For 6 point defects in crystals that contain antimony, maximum atomic spin moment and maximum shift of a host atom were calculated with PBEsol using the unnamed code and are tabulated below.

| crystal | crystal structure | defect | max. spin moment of an atom (μB) | max. shift of a host atom (Å) |
|---|---|---|---|---|
| AlGa3SbAs2P | Cm | P interstitial, cell of 33 atoms | 0.179 | 0.68 |
| TaGa2SbO8 | Cmmm | Ga vacancy, cell of 23 atoms | 0.595 | 0.67 |
| GdSb | rock salt | Gd interstitial, cell of 33 atoms | 6.940 | 0.31 |
| MnCuSb | I-4m2 | Cu-on-Sb antisite, cell of 24 atoms | 3.860 | 0.11 |
| HfTiCo2Sb2 | R3m | Hf-on-Sb antisite (4-fold site), cell of 24 atoms | 0.086 | 0.09 |
| Mn2NiAuSb2 | R3m | Mn vacancy (4-fold site), cell of 23 atoms | 3.774 | 0.06 |

At 0.68 Å, the maximum shift of a host atom of the P interstitial in AlGa3SbAs2P is the largest maximum shift of a host atom in the table. At 0.06 Å, that of the Mn vacancy in Mn2NiAuSb2 is the smallest maximum shift of a host atom. Maximum shift of a host atom and maximum atomic spin moment show no clear relation in this table.